Calculated elastic constant C12 and mean nearest-neighbour distance across crystals of space group R-3

Using the chgnet package with CHGNet 0.3.0, we calculated the elastic constant C12 and mean nearest-neighbour distance of 11 crystals of space group R-3, and the results are collected in the table. Only the formula is needed for the mean atomic mass, so it is not a result of the calculations.

| crystal | mean atomic mass (u) | C12 (GPa) | mean nearest-neighbour distance (Å) |
|---|---|---|---|
| Al2O3 | 20 | 129 | 1.8684 |
| Mn3SO6 | 29 | 190 | 1.8568 |
| LiNbO3 | 30 | 77 | 1.9608 |
| TiNiO3 | 31 | 132 | 1.9165 |
| Ga2O3 | 37 | 137 | 1.9397 |
| NaSbO3 | 39 | 66 | 2.0789 |
| Y2ZnNiO6 | 40 | 159 | 1.9733 |
| Na2TaOsO6 | 51 | 73 | 2.0568 |
| La2CdNiO6 | 54 | 123 | 2.0337 |
| HfNiO3 | 57 | 124 | 2.0467 |
| La2FeBiO6 | 64 | 95 | 2.1568 |

Across the table, elastic constant C12 mostly falls as mean nearest-neighbour distance increases, so a larger mean nearest-neighbour distance tends to mean a lower elastic constant C12. Consider Y2ZnNiO6 and Al2O3. Although the mean nearest-neighbour distance of Y2ZnNiO6 is larger (1.9733 Å against 1.8684 Å), its elastic constant C12 is higher: 159 GPa against 129 GPa. Some of these crystals exist only on paper. Calculations of this kind cannot show whether all of them can be made.